### Estimated Vickers hardness and lattice parameter a for a set of crystals with the zinc-blende structure

The estimated Vickers hardness and lattice parameter a in the following table were computed in VASP 6.6.1 with AM05, for 7 crystals with the zinc-blende structure.

| crystal | estimated Vickers hardness (GPa) | a (Å) |
|---|---|---|
| GaSb | 5 | 6.1266 |
| GeSn | 5 | 6.1402 |
| GaAs | 7 | 5.6681 |
| SnC | 13 | 5.0320 |
| GaN | 16 | 4.4945 |
| AlN | 18 | 4.3773 |
| SiC | 28 | 4.3559 |

Crystals with a larger lattice parameter a mostly have a lower estimated Vickers hardness. With lattice parameters a of 4.3773 Å and 4.3559 Å, AlN and SiC hardly differ in this respect. In estimated Vickers hardness, though, they are clearly apart: 18 GPa for AlN and 28 GPa for SiC.